Volume per atom and density for a set of crystals of space group Amm2

Values: volume per atom and density of 20 crystals of space group Amm2, obtained from PET-OMat-S calculations run in UPET. Mean atomic mass comes from the formula, not from the calculations.

\begin{tabular}{lrrr}
\hline
crystal & volume per atom (Å³) & density (g/cm³) & mean atomic mass (u) \\
\hline
Ni2BC & 8.130 & 7.16 & 35.1 \\
MnFe2Co3P3 & 11.032 & 7.30 & 48.5 \\
Sn2Pb6Te5Se3 & 32.857 & 7.44 & 147.2 \\
KHf2FeO6 & 14.027 & 6.49 & 54.8 \\
Fe4CoNiPt2 & 11.588 & 13.10 & 91.4 \\
VMoB2 & 9.744 & 7.18 & 42.1 \\
Nb3V2N5 & 10.155 & 7.37 & 45.1 \\
TiCrH & 10.052 & 5.55 & 33.6 \\
La2Zn6Ge2Sn & 20.628 & 6.84 & 84.9 \\
SnTeO5 & 14.547 & 5.32 & 46.6 \\
Cu2ZnSnSe4 & 23.925 & 5.44 & 78.4 \\
Co5NiP3 & 10.740 & 7.67 & 49.6 \\
LuCoC2 & 11.376 & 9.41 & 64.5 \\
LiNi2Ag3H4 & 10.283 & 7.30 & 45.2 \\
Rb2CaSnBrCl5 & 34.846 & 2.80 & 58.7 \\
Al3BP4 & 18.465 & 2.42 & 27.0 \\
FeCoB2 & 7.858 & 7.21 & 34.1 \\
TaW & 17.097 & 17.72 & 182.4 \\
GdScSi2 & 20.410 & 5.26 & 64.6 \\
PbTiO3 & 13.048 & 7.71 & 60.6 \\
\hline
\end{tabular}

The volume per atom is largest for Rb2CaSnBrCl5, at 34.846 Å³, and smallest for FeCoB2, at 7.858 Å³. The volume per atom mostly rises with the mean atomic mass: a higher mean atomic mass tends to come with a larger volume per atom. The trend fails for Co5NiP3 against Al3BP4. With the higher mean atomic mass (49.6 u against 27.0 u), Co5NiP3 has the smaller volume per atom (10.740 Å³ against 18.465 Å³).